For 10 point defects in crystals that contain titanium, the outward shift of the neighbours, maximum shift of a host atom and defect formation energy were calculated with PBEsol in VASP 6.6.1. The results are given in the following table.

```
crystal	crystal structure	defect	mean outward shift of neighbours (Å)	max. shift of a host atom (Å)	defect formation energy (eV)
Ti2TaWN2	P4mm	W-on-Ti antisite (site 1 of 2), cell of 24 atoms	0.055	0.06	0.011
TiTaRu2	P4/mmm	Ta vacancy, cell of 31 atoms	-0.052	0.11	1.295
Ti4Nb3Al9	P4/mmm	Al-on-Ti antisite (site 3 of 3), cell of 32 atoms	-0.007	0.11	0.575
TiTaAl6	Cmmm	Ti vacancy, cell of 31 atoms	-0.002	0.12	2.312
TiIrSi	Pnma	Si-on-Ir antisite, cell of 24 atoms	0.066	0.13	1.597
TiCoSb	R3m	Co-on-Sb antisite, −2% biaxial strain in the (111) plane, cell of 24 atoms	-0.095	0.13	3.999
BaSrTi2O6	P4mm	O vacancy (site 1 of 4), cell of 29 atoms	0.142	0.17	5.336
TiNbPb2O6	P4/mmm	Pb vacancy, cell of 29 atoms	0.046	0.21	-0.724
Sc2TiAgN4	P-6m2	Ti-on-Ag antisite, cell of 32 atoms	-0.225	0.23	-7.080
ZrTiO4	Pmc2_1	O vacancy (next to 2 Zr), cell of 23 atoms	-0.129	0.54	6.403
```

At 6.403 eV, the defect formation energy of the O vacancy in ZrTiO4 is the highest in this set. That of the Ti-on-Ag antisite in Sc2TiAgN4, at −7.080 eV, is the lowest. Comparing maximum shift of a host atom with defect formation energy across the table does not reveal a consistent trend. Defect energies are stated for neutral defects, with atoms exchanged with the pure elements.